**Results for crystals of space group P3m1: density of states near the Fermi level and formation energy**

The table lists density of states near the Fermi level and formation energy for 9 crystals of space group P3m1, calculated with optB88-vdW in SIESTA.

```
crystal    DOS within 0.2 eV of the Fermi level (states/eV per atom)  formation energy (eV/atom)
GeSn4C3                                                        0.206                        0.78
Zr3Te2Se4                                                      0.164                       -1.29
Zr2TeS3                                                        0.192                       -1.63
Ti2NiCN2                                                       0.525                       -1.08
NbMoTeSe3                                                      0.584                       -0.64
In2SbN                                                         0.349                        0.20
CuAgPt                                                         0.371                       -0.03
GaInBi2                                                        0.095                        0.04
W3Te2Se4                                                       0.385                       -0.08
```

- The formation energy ranges from -1.63 eV/atom for Zr2TeS3 to 0.78 eV/atom for GeSn4C3.
- Density of states near the Fermi level and formation energy show no consistent connection in these data.
- Of the crystals listed, 4 contain tellurium. Their mean formation energy is -0.91 eV/atom, against -0.02 eV/atom for the others.